### Overview of films that contain oxygen with calculated electron affinity, ionisation energy and band gap

The table lists the electron affinity, ionisation energy and band gap of 10 films that contain oxygen, calculated with PBEsol in CP2K 2026.2. A relaxation with PBE precedes these calculations and supplies the crystal structures.

```
crystal        crystal structure    film  electron affinity (eV)  ionisation energy (eV)  band gap (eV)
SiO2(100)               I4_1/amd   3.5 Å                     3.2                   8.313            5.1
MgSiO3(100)                 C2/m  18.8 Å                     3.5                   7.734            4.2
HfO2(001)                   Pbca  10.2 Å                     3.6                   7.271            3.7
NaTaO3(100)                 Cmcm  10.8 Å                     3.6                   7.079            3.5
Lu2O3(0001)                P-3m1   5.8 Å                     3.2                   6.485            3.3
ZrO2(100)               P4_2/nmc   9.1 Å                     2.2                   5.102            2.9
LaLuO3(11-20)               P3m1   3.8 Å                     1.6                   4.499            2.9
HfTiO4(100)                 C2/m  10.3 Å                     3.8                   6.139            2.3
RbBiO2(001)                 C2/c   7.6 Å                     2.4                   4.389            1.9
Cu2O(111)                  Pn-3m   7.5 Å                     4.6                   5.076            0.5
```

A higher ionisation energy tends to go with a larger band gap in this table. HfTiO4(100) departs from this tendency: its ionisation energy is higher than that of LaLuO3(11-20) (6.139 eV against 4.499 eV), yet its band gap is smaller (2.3 eV against 2.9 eV).